The table covers 12 films that contain cobalt. Their density of states near the Fermi level and work function were not measured but calculated, using PBE as implemented in GPAW 26.7.0. All crystal structures came from an earlier relaxation with PBEsol.

| crystal | crystal structure | film | DOS within 0.2 eV of the Fermi level (states/eV per atom) | work function (eV) |
|---|---|---|---|---|
| Be2GaCo4Ge(11-20) | R-3m | 3.8 Å | 1.539 | 4.4 |
| CoP(001) | Pnma | 10.9 Å | 0.404 | 4.8 |
| CoCuSn(11-20) | P6_3/mmc | 4.2 Å | 1.202 | 4.1 |
| CoCuAg2(110) | P4mm | 5.8 Å | 0.728 | 4.3 |
| HfCo2Si2(100) | I4/mmm | 7.4 Å | 0.957 | 4.6 |
| CoCuSi2(010) | Pmn2_1 | 15.5 Å | 0.407 | 4.6 |
| FeCo2Ge(110) | Heusler | 8.0 Å | 0.565 | 4.7 |
| Co4SiGe3(010) | Cm | 7.3 Å | 0.830 | 4.6 |
| Co2Rh(001) | – | 12 Å, Co at the surface | 1.448 | 4.3 |
| CoCu(11-20) | WC type | 7.4 Å | 1.026 | 3.9 |
| CoNiSi4(100) | Pmmn | 7.5 Å | 0.409 | 5.0 |
| NbCo6Ge6(10-11) | P6/mmm | 7.5 Å | 0.768 | 4.8 |

In most pairs of crystals, the one with the higher density of states near the Fermi level had the smaller work function. An example that did not follow was NbCo6Ge6(10-11) against CoCuSi2(010). The density of states near the Fermi level was 0.768 states/eV per atom for NbCo6Ge6(10-11) and 0.407 states/eV per atom for CoCuSi2(010), yet the work function of NbCo6Ge6(10-11) (4.8 eV) was larger than that of CoCuSi2(010) (4.6 eV). Be2GaCo4Ge(11-20) came out with the highest density of states near the Fermi level (1.539 states/eV per atom), while CoP(001) had the lowest (0.404 states/eV per atom).